## Outward shift of the neighbours and maximum shift of a host atom of copper vacancies

For 8 copper vacancies I have put together the outward shift of the neighbours and maximum shift of a host atom below. None of these numbers are measured. They come from PET-OMAD-S calculations run in UPET.

```
crystal   crystal structure                                      defect  mean outward shift of neighbours (Å)  max. shift of a host atom (Å)
CuPt                   R-3m                Cu vacancy, cell of 31 atoms                                -0.018                           0.02
SrCu2Sb2             P4/nmm  Cu vacancy (5-fold site), cell of 29 atoms                                -0.089                           0.31
Zr2CuSb3              P-4m2                Cu vacancy, cell of 23 atoms                                 0.025                           0.05
Cu                      fcc                Cu vacancy, cell of 26 atoms                                -0.024                           0.02
Al2Cu                I4/mcm                Cu vacancy, cell of 23 atoms                                -0.057                           0.07
Al3Cu                P4/mmm                Cu vacancy, cell of 31 atoms                                -0.030                           0.10
Al3Cu2                 C2/m                Cu vacancy, cell of 34 atoms                                -0.027                           0.14
Al4Cu                  Immm                Cu vacancy, cell of 34 atoms                                -0.008                           0.07
```

As a rough guide, the crystals whose maximum shift of a host atom is larger are mostly the ones whose outward shift of the neighbours is smaller. The tendency does not hold for the Cu vacancy in Al3Cu2 and the Cu vacancy in Al2Cu. Although the Cu vacancy in Al3Cu2 has a larger maximum shift of a host atom (0.14 Å against 0.07 Å), its outward shift of the neighbours (-0.027 Å) is larger than that of the Cu vacancy in Al2Cu (-0.057 Å).